## Calculated effective hole mass, effective electron mass and lattice parameter a for crystals of space group Fmm2 that contain tellurium

For 6 crystals of space group Fmm2 that contain tellurium, the effective hole mass, effective electron mass and lattice parameter a were computed at the r2SCAN level in the unnamed code and are listed here.

| crystal | hole mass (mₑ) | electron mass (mₑ) | a (Å) |
|---|---|---|---|
| ZnCd3Te2Se2 | 0.230 | 0.09 | 8.80 |
| Na4Ag3AuTe2Se2 | 0.187 | 0.09 | 8.74 |
| Mg2ZnHgTe2S2 | 0.296 | 0.17 | 8.57 |
| Zn3CdTe2Se2 | 0.242 | 0.11 | 8.49 |
| Al6Ag2As3PTe4 | 0.681 | 0.39 | 8.23 |
| Al6Ag2AsP3Te4 | 0.655 | 0.40 | 8.14 |

The lattice parameter a ranged from 8.14 Å for Al6Ag2AsP3Te4 to 8.80 Å for ZnCd3Te2Se2. There was a general trend in the table for the effective electron mass to be smaller when the lattice parameter a was larger. Mg2ZnHgTe2S2 and Zn3CdTe2Se2 went against the tendency. The lattice parameter a was larger for Mg2ZnHgTe2S2 (8.57 Å) than for Zn3CdTe2Se2 (8.49 Å), while the effective electron mass of Mg2ZnHgTe2S2 (0.17 mₑ) was larger than that of Zn3CdTe2Se2 (0.11 mₑ). The 3 crystals that contain selenium had a mean lattice parameter a of 8.68 Å, the others one of 8.31 Å.